### Distance to the site's neighbours and change in volume per atom for a set of silver-doped crystals

Using VASP with optPBE-vdW, we calculated the distance to the site's neighbours and change in volume per atom of 6 silver-doped crystals. Here are the numbers.

\begin{tabular}{lrrrr}
\hline
crystal & crystal structure & defect & mean distance to neighbours (Å) & change in volume (\%) \\
\hline
InPt7 & Fm-3m & Ag-doped, cell of 32 atoms & 2.842 & -0.562 \\
PtSi & Pnma & Ag-doped, cell of 32 atoms & 2.775 & 0.601 \\
ScVO4 & I4\_1/a & Ag-doped, cell of 24 atoms & 2.007 & 0.704 \\
CuBS2 & I-42d & Ag-doped, cell of 40 atoms & 2.459 & 1.434 \\
HfCu2Te3 & C2/m & Ag-doped, cell of 24 atoms & 2.890 & 1.494 \\
ZnO & zinc blende & Ag-doped, cell of 32 atoms & 2.248 & 1.835 \\
\hline
\end{tabular}

Comparing the distance to the site's neighbours with the change in volume per atom across the table shows no clear pattern. The largest change in volume per atom in the table belongs to Ag-doped ZnO (1.835 %), and the smallest to Ag-doped InPt7 (-0.562 %).